Calculated mean nearest-neighbour distance and surface energy of films with (101) faces that contain arsenic

The following table contains mean nearest-neighbour distance and surface energy for 9 films with (101) faces that contain arsenic. The values were calculated with GPAW at the PBEsol level.

```
crystal        crystal structure    film  mean nearest-neighbour distance (Å)  surface energy (J/m²)
BaRu2As2(101)             I4/mmm   7.8 Å                                 2.59                  1.422
LaCo2As2(101)             I4/mmm   3.7 Å                                 2.38                  1.228
SrCo2As2(101)             I4/mmm   3.7 Å                                 2.41                  1.131
BaFe2As2(101)             I4/mmm   3.7 Å                                 2.52                  1.101
BaCo2As2(101)             I4/mmm  11.1 Å                                 2.45                  1.038
RbFe2As2(101)             I4/mmm   7.2 Å                                 2.53                  0.969
CsFe2As2(101)             I4/mmm   3.6 Å                                 2.56                  0.919
SrNi2As2(101)             I4/mmm  11.4 Å                                 2.45                  0.901
BaRh2As2(101)             I4/mmm   7.7 Å                                 2.57                  0.892
```

No clear relation between the mean nearest-neighbour distance and the surface energy is apparent in this table. Among the crystals listed, BaRu2As2(101) has the highest surface energy, at 1.422 J/m², and BaRh2As2(101) the lowest, at 0.892 J/m².